### A table of minimum direct gap and formation energy for crystals of space group Pm that contain nitrogen

I ran PBE calculations in SIESTA for 19 crystals of space group Pm that contain nitrogen, and the table below gives the minimum direct gap and formation energy that came out of them.

| crystal | minimum direct gap (eV) | formation energy (eV/atom) |
|---|---|---|
| La2Y2N3F3 | 2.46 | -2.624 |
| ScAl2InN4 | 2.24 | -1.202 |
| ZnAl6SnN8 | 2.39 | -1.162 |
| YAl2InN4 | 1.71 | -1.117 |
| Al2GaInN4 | 1.67 | -0.884 |
| Sc2AlGaIn2N6 | 1.71 | -0.832 |
| Al2InBN4 | 2.11 | -0.823 |
| Lu2AlGaIn2N6 | 1.29 | -0.754 |
| Y2AlGaIn2N6 | 1.35 | -0.726 |
| HfGe2N4 | 1.29 | -0.527 |
| AlGa3In2N6 | 0.67 | -0.521 |
| Ge2SiN4 | 2.35 | -0.399 |
| HfSn2N4 | 0.66 | -0.372 |
| HfGe5N8 | 1.28 | -0.274 |
| SiGe5N8 | 2.03 | -0.219 |
| SiGe3Sn2N8 | 1.20 | -0.025 |
| Ge5SnN8 | 1.06 | 0.051 |
| Ge2SnN4 | 0.66 | 0.122 |
| Sn2CN4 | 0.23 | 0.671 |

The formation energy and the minimum direct gap broadly run against each other here, so that a higher formation energy usually comes with a smaller minimum direct gap. An example that does not follow the pattern is Ge2SiN4, whose formation energy of -0.399 eV/atom exceeds the -0.884 eV/atom of Al2GaInN4, while the minimum direct gap of Ge2SiN4 (2.35 eV) is larger than that of Al2GaInN4 (1.67 eV). Of all the crystals in the table, La2Y2N3F3 has the largest minimum direct gap, at 2.46 eV, while Sn2CN4 has the smallest, at 0.23 eV.

Whether all of these crystals can be made is not something these calculations can tell, and some of them exist only on paper so far.